This data set lists the basal-plane product of resistivity and mean free path and c-axis Drude plasma energy of 9 crystals of space group I4mm that contain ruthenium, all calculated with PBEsol in VASP.

| crystal | basal-plane product of resistivity and mean free path (×10⁻¹⁶ Ω m²) | c-axis Drude plasma energy (eV) |
|---|---|---|
| TiAlRu | 13.3 | 2.9 |
| AlCuRu | 6.4 | 4.2 |
| NiCuRu | 5.2 | 4.7 |
| LaRuSi3 | 20.2 | 4.9 |
| CoNiRu | 4.5 | 5.1 |
| CoRhRu | 4.2 | 5.8 |
| NiRhRu | 4.5 | 5.9 |
| NiIrRu | 4.1 | 5.9 |
| CoIrRu | 4.0 | 6.3 |

- LaRuSi3 has the largest basal-plane product of resistivity and mean free path in this set, 20.2 ×10⁻¹⁶ Ω m², while CoIrRu has the smallest, 4.0 ×10⁻¹⁶ Ω m².
- There is a tendency, with some exceptions, for the basal-plane product of resistivity and mean free path to be smaller in crystals where the c-axis Drude plasma energy is higher.
- LaRuSi3 and AlCuRu go against this tendency. The c-axis Drude plasma energy of LaRuSi3 (4.9 eV) is higher than that of AlCuRu (4.2 eV), yet its basal-plane product of resistivity and mean free path (20.2 ×10⁻¹⁶ Ω m²) is larger than the basal-plane product of resistivity and mean free path of AlCuRu (6.4 ×10⁻¹⁶ Ω m²).
- The 4 crystals that contain nickel have a mean basal-plane product of resistivity and mean free path of 4.6 ×10⁻¹⁶ Ω m², and the others one of 9.6 ×10⁻¹⁶ Ω m².